For 7 films with (11-20) faces, the following table gives the electron affinity and band gap as calculated with revPBE+D3(BJ) in SIESTA. The crystal structures had been relaxed beforehand with PBEsol.

```
crystal             crystal structure   film  electron affinity (eV)  band gap (eV)
LaGaO3(11-20)                    R-3c  5.5 Å                   2.519            3.1
AlB2N3(11-20)                    P3m1  8.2 Å                   2.875            2.2
GaAlSb2(11-20)                    R3m  4.3 Å                   3.400            1.3
MgZn3CdS5(11-20)                  R3m  3.9 Å                   2.889            3.2
Al3In2As2P3(11-20)                R3m  6.1 Å                   4.669            0.6
MgGeN2(11-20)                    P3m1  4.8 Å                   3.893            1.0
Li2Ag2BrCl3(11-20)                R3m  5.7 Å                   2.507            2.9
```

No crystal here goes above the band gap of MgZn3CdS5(11-20), which is 3.2 eV, or below that of Al3In2As2P3(11-20), which is 0.6 eV. As a rule of thumb, the electron affinity tends to be smaller where the band gap is larger. There are exceptions. Not all crystals follow this pattern. The band gap is larger for MgZn3CdS5(11-20) (3.2 eV) than for Li2Ag2BrCl3(11-20) (2.9 eV), whereas the electron affinity of MgZn3CdS5(11-20) (2.889 eV) is larger than that of Li2Ag2BrCl3(11-20) (2.507 eV). The 3 crystals that contain aluminium have a mean band gap of 1.4 eV. The others average 2.5 eV.